Sheets that contain vanadium compared by net spin moment per atom and mean nearest-neighbour distance

The 9 sheets that contain vanadium in the table below are compared by their net spin moment per atom and mean nearest-neighbour distance. Every entry is a calculated value, obtained with PBEsol as implemented in VASP.

```
crystal   net moment per atom (μB)  mean nearest-neighbour distance (Å)
VMn2SbS5                      1.23                                 2.49
VSbP2Cl2                      0.26                                 2.54
HfVTe4                        0.24                                 2.75
VPtSe2S2                      0.19                                 2.41
HfVSe4                        0.19                                 2.54
HfVS4                         0.17                                 2.40
V2SnS6                        0.17                                 2.39
HfVO4                         0.17                                 1.97
VSnSe2S2                      0.10                                 2.43
```

There is a general tendency for the net spin moment per atom to be larger where the mean nearest-neighbour distance is larger. The trend fails for HfVTe4 against VMn2SbS5: HfVTe4 leads in mean nearest-neighbour distance (2.75 Å against 2.49 Å), but its net spin moment per atom is smaller (0.24 μB against 1.23 μB).

One more counterexample is found in VSnSe2S2 and HfVS4. Even though VSnSe2S2 has the larger mean nearest-neighbour distance of the two (2.43 Å versus 2.40 Å), the net spin moment per atom of VSnSe2S2 is smaller, at 0.10 μB compared with 0.17 μB. The spread in net spin moment per atom is bounded by VSnSe2S2, at 0.10 μB, and VMn2SbS5, at 1.23 μB.